### Minimum direct gap and ionisation energy of films that contain gallium

For 14 films that contain gallium, PBEsol calculations in SIESTA 5.4.2 yield the minimum direct gap and ionisation energy shown in the table. These calculations use structures previously relaxed with PBE.

| crystal | crystal structure | film | minimum direct gap (eV) | ionisation energy (eV) |
|---|---|---|---|---|
| NbGaC2(10-10) | P6_3mc | 5.9 Å | 0.331 | 3.32 |
| GaAlN2(100) | – | 10 Å, Al at the surface | 2.365 | 5.88 |
| GaAlAs2(11-20) | P3m1 | 8.1 Å | 1.733 | 5.33 |
| Ga3AlAs4(11-20) | P3m1 | 4.1 Å | 1.902 | 5.49 |
| Al2Ga3InN6(100) | – | 10 Å, In at the surface | 1.482 | 5.44 |
| Ga3InAs4(010) | Cm | 10.4 Å | 1.011 | 5.00 |
| Ga5Sb3As2(11-20) | R3m | 6.4 Å | 0.442 | 4.74 |
| AlGaAsN(11-20) | P3m1 | 5.4 Å | 0.808 | 5.09 |
| Al2GaAs3(100) | – | 8 Å, As at the surface | 1.635 | 5.18 |
| GaInP2(11-20) | R3m | 8.1 Å | 1.595 | 5.27 |
| Sc2GaN3(010) | Immm | 6.8 Å | 1.047 | 4.06 |
| Al2Ga2SiO8(001) | C2/m | 7.5 Å | 1.404 | 6.67 |
| Ga3SbAsP(11-20) | P3m1 | 6.2 Å | 0.432 | 4.95 |
| Ga2PN(11-20) | P3m1 | 7.1 Å | 1.061 | 5.33 |

GaAlN2(100) tops the table in minimum direct gap with 2.365 eV. NbGaC2(10-10) sits at the bottom with 0.331 eV. Crystals with a higher ionisation energy mostly have a larger minimum direct gap as well. Al2Ga2SiO8(001) and GaAlAs2(11-20) go the other way. Al2Ga2SiO8(001) has the higher ionisation energy, 6.67 eV against 5.33 eV, and still its minimum direct gap is smaller, 1.404 eV against 1.733 eV. With an ionisation energy of 5.09 eV for AlGaAsN(11-20) and 5.18 eV for Al2GaAs3(100), the two match closely, yet their minimum direct gaps differ clearly: 0.808 eV against 1.635 eV.